## A table of volume per atom, Young's modulus and transverse speed of sound for crystals that contain tin

For each of 16 crystals that contain tin, the table shows the volume per atom, Young's modulus and transverse speed of sound. These are calculated values (LDA, CP2K 2026.2).

| crystal | structure | volume per atom (Å³) | Young's modulus (GPa) | transverse speed of sound (km/s) |
|---|---|---|---|---|
| Si6SnC | Pm | 18.265 | 168.08 | 4.48 |
| Ni3Sn2Bi2 | Cm | 18.419 | 112.64 | 1.99 |
| Sc3SnB | Pm-3m | 18.844 | 180.47 | 4.05 |
| GeSn2C | P-4m2 | 20.645 | 125.52 | 2.78 |
| Si7Sn | Pmm2 | 20.965 | 144.00 | 4.34 |
| Si6GeSn | Cm | 21.196 | 141.96 | 4.06 |
| Si5GeSn2 | Amm2 | 22.792 | 125.97 | 3.53 |
| Zn2Sn2TeSe3 | P4/mmm | 22.948 | 82.14 | 2.19 |
| GeSn2Se4 | C2/m | 24.749 | 49.88 | 1.76 |
| SiSn | P-6m2 | 25.797 | 105.23 | 3.00 |
| Si6GeSn5 | Cm | 26.655 | 85.26 | 2.80 |
| Ge3SnTe4 | C2/m | 26.737 | 96.12 | 2.47 |
| LaSnPb2 | P4/mmm | 27.512 | 71.14 | 1.64 |
| Sn3P4 | P6_3/m | 27.864 | 39.71 | 1.90 |
| ZnCdSn2Sb4 | I-4 | 31.609 | 60.76 | 1.99 |
| CdSnSb2 | I-42d | 33.195 | 54.75 | 1.88 |

There is a clear tendency here. Where the Young's modulus is higher, the transverse speed of sound is usually higher too. Ni3Sn2Bi2 and Si6GeSn5 are an exception. Ni3Sn2Bi2 has a higher Young's modulus than Si6GeSn5 (112.64 GPa and 85.26 GPa), but a lower transverse speed of sound (1.99 km/s and 2.80 km/s).

The transverse speed of sound is highest for Si6SnC (4.48 km/s) and lowest for LaSnPb2 (1.64 km/s). Crystals that contain silicon (6 of them) average 3.70 km/s in transverse speed of sound, against 2.27 km/s for the remainder.